A table of Fermi velocity and density of states near the Fermi level for crystals that contain tin

Using the unnamed code with HSE06, I calculated the Fermi velocity and density of states near the Fermi level of 19 crystals that contain tin, and these are the values. The crystal structures had been relaxed with r2SCAN before these calculations.

| crystal | structure | mean Fermi velocity (×10⁵ m/s) | DOS within 0.2 eV of the Fermi level (states/eV per atom) |
|---|---|---|---|
| CoCuAgSn | Pmmm | 6.0 | 0.351 |
| Ni3Sn | I4/mmm | 7.0 | 0.359 |
| NiSnSb | half-Heusler | 7.9 | 0.522 |
| CoAuSn2 | P-3m1 | 8.9 | 0.395 |
| NiAuSn2 | P-3m1 | 9.4 | 0.356 |
| NiCuAgSn | Pmmm | 9.5 | 0.295 |
| MgZnSn | half-Heusler | 9.6 | 0.192 |
| Pd3Sn | I4/mmm | 10.2 | 0.266 |
| CuAgPdSn | Pmmm | 10.8 | 0.284 |
| MgAgSn | half-Heusler | 11.4 | 0.309 |
| AuSn | P2_1/m | 11.5 | 0.340 |
| AuSn | Cmcm | 11.5 | 0.400 |
| MgAuSn | half-Heusler | 11.6 | 0.302 |
| InSnBi | I4mm | 11.7 | 0.460 |
| MgCuSn | half-Heusler | 11.7 | 0.291 |
| Pt2Sn | I4/mmm | 12.4 | 0.287 |
| AuSn | NiAs type | 12.6 | 0.305 |
| AuSn | CsCl type | 14.0 | 0.369 |
| Si3Sn | I4/mmm | 14.7 | 0.434 |

Across these crystals, the density of states near the Fermi level shows no clear dependence on the Fermi velocity. For MgAuSn the Fermi velocity is 11.6 ×10⁵ m/s and the density of states near the Fermi level 0.302 states/eV per atom. For InSnBi the Fermi velocity is similar at 11.7 ×10⁵ m/s, but the density of states near the Fermi level is clearly different at 0.460 states/eV per atom. Averaged over the 4 crystals that contain magnesium, the density of states near the Fermi level is 0.273 states/eV per atom, against 0.362 states/eV per atom for the rest.